Calculations with r2SCAN, carried out in the unnamed plane-wave code, yielded the density and volume per atom of the 7 crystals of two elements shown in the table. No calculation is involved in the mean atomic mass, which is given by the formula of each crystal.

| crystal | mean atomic mass (u) | density (g/cm³) | volume per atom (Å³) |
|---|---|---|---|
| SiN (NiAs type) | 21 | 4.2 | 8.37 |
| BaH2 (P6_3/mmc) | 46 | 4.5 | 17.06 |
| Sn3P2 (P-3m1) | 84 | 5.7 | 24.24 |
| YCu (CsCl type) | 76 | 6.1 | 20.76 |
| ZrSb2 (fluorite) | 112 | 6.5 | 28.69 |
| CdSe (rock salt) | 96 | 6.9 | 22.98 |
| MoTe2 (P-3m1) | 117 | 7.0 | 27.91 |

Among the crystals listed, ZrSb2 has the largest volume per atom, at 28.69 Å³, and SiN the smallest, at 8.37 Å³. Crystals with a larger volume per atom tend to have a higher mean atomic mass as well. One departure is seen for Sn3P2, whose volume per atom of 24.24 Å³ is larger than the 22.98 Å³ of CdSe, while its mean atomic mass of 84 u is lower than the 96 u of CdSe.